# Computed formation energy and mean nearest-neighbour distance for a set of crystals that contain nitrogen

The data set covers 15 crystals that contain nitrogen. For each of them the formation energy and mean nearest-neighbour distance were calculated in UPET with PET-OMat-S, and the results are listed in the table.

| crystal | structure | formation energy (eV/atom) | mean nearest-neighbour distance (Å) |
|---|---|---|---|
| Y2Sc4AlN7 | R3m | -1.7256 | 2.27 |
| Zr2VCN2 | P-3m1 | -1.2047 | 2.23 |
| ZrWN2 | R-3m | -0.8551 | 2.21 |
| TiTa3N2 | P3m1 | -1.0011 | 2.17 |
| ScIn2N3 | P3m1 | -0.5447 | 2.15 |
| Ta2NbCN2 | Ima2 | -0.8908 | 2.12 |
| Ti2Ta2CN | Cmm2 | -0.8759 | 2.11 |
| Ti3Mo2N5 | Immm | -1.1511 | 2.10 |
| ScGaIn2N4 | P-42m | -0.4824 | 2.06 |
| Li3N | P6/mmm | -0.4273 | 2.02 |
| GaFe3N | Pm-3m | -0.1880 | 2.01 |
| VMo2Si2N5 | R3m | -0.4493 | 1.99 |
| Ge3N4 | I-43d | -0.0449 | 1.86 |
| AlGa2BN4 | Pm | -0.7406 | 1.76 |
| Cd2HgC3N6 | C2/m | 0.1404 | 1.54 |

The formation energy is highest for Cd2HgC3N6, with 0.1404 eV/atom, and lowest for Y2Sc4AlN7, with -1.7256 eV/atom. As a rule, though not without exceptions, the crystals whose formation energy is higher are those whose mean nearest-neighbour distance is smaller. An example that runs the other way is ZrWN2, whose formation energy of -0.8551 eV/atom is higher than the -1.1511 eV/atom of Ti3Mo2N5, while its mean nearest-neighbour distance, 2.21 Å, is larger than the 2.10 Å found for Ti3Mo2N5.